## Table of volume per atom and elastic constant C11: crystals of two elements

This table holds calculated volume per atom and elastic constant C11 for 9 crystals of two elements. The calculations were done in the unnamed plane-wave code at the r2SCAN+D3(BJ)-ATM level. One column, the mean atomic mass, comes from the formula rather than from the calculations.

\begin{tabular}{lrrr}
\hline
crystal & volume per atom (Å³) & C11 (GPa) & mean atomic mass (u) \\
\hline
InSb (zinc blende) & 34.7 & 65.8 & 118 \\
InAs (zinc blende) & 28.2 & 84.8 & 95 \\
MgTe (rock salt) & 25.9 & 101.1 & 76 \\
SnO (P4/nmm) & 17.4 & 107.5 & 67 \\
CdCl2 (R-3m) & 25.0 & 58.4 & 61 \\
ZrN (rock salt) & 12.0 & 569.6 & 53 \\
ZnCl2 (R-3m) & 21.2 & 82.9 & 45 \\
MgCl2 (R-3m) & 22.3 & 76.3 & 32 \\
Al2O3 (R-3c) & 8.4 & 506.2 & 20 \\
\hline
\end{tabular}

On the whole, a higher elastic constant C11 goes together with a smaller volume per atom in this table. The tendency does not hold for InAs and CdCl2. With 84.8 GPa against 58.4 GPa, InAs has the higher elastic constant C11, but with 28.2 Å³ against 25.0 Å³, its volume per atom is larger. We also find the tendency broken for MgTe relative to ZnCl2. Even though the elastic constant C11 of MgTe is higher (101.1 GPa, against 82.9 GPa for ZnCl2), the computed volume per atom of MgTe, 25.9 Å³, is larger than the 21.2 Å³ obtained for ZnCl2. Of the crystals in the table, ZrN has the highest elastic constant C11 (569.6 GPa) and CdCl2 the lowest (58.4 GPa).